Calculations with r2SCAN in the unnamed code gave the densities of states near the Fermi level shown below for 11 crystals of three elements. Structures: relaxed in advance with rVV10, not with the method used for these values. The column for mean atomic mass follows directly from each formula and involves no calculation of the crystal.

```
crystal   structure  DOS within 0.2 eV of the Fermi level (states/eV per atom)  mean atomic mass (u)
WSnTe4         P3m1                                                      0.642                135.49
V2Ge2Te5      P-3m1                                                      0.641                 98.35
PtMoSe4       P-6m2                                                      0.550                101.15
CoPbH3         Cmcm                                                      0.463                 53.83
VPtTe4         P2/m                                                      0.447                126.07
MgSiTe3         R3m                                                      0.438                 87.04
Si2GeC           Cm                                                      0.360                 35.20
SiSeBr2        C2/m                                                      0.257                 66.72
GeSn4C3        P3m1                                                      0.208                 72.94
Si4GeC3        P3m1                                                      0.183                 27.63
AlBSb2         C2/m                                                      0.091                 70.33
```

The extremes of density of states near the Fermi level are 0.642 states/eV per atom for WSnTe4 and 0.091 states/eV per atom for AlBSb2. As a rule, the mean atomic mass is higher for the crystals whose density of states near the Fermi level is higher. One exception is CoPbH3 against GeSn4C3: CoPbH3 has the higher density of states near the Fermi level (0.463 states/eV per atom against 0.208 states/eV per atom), yet its mean atomic mass is lower (53.83 u against 72.94 u). The 4 crystals that contain tellurium have a mean density of states near the Fermi level of 0.542 states/eV per atom. The others average 0.302 states/eV per atom.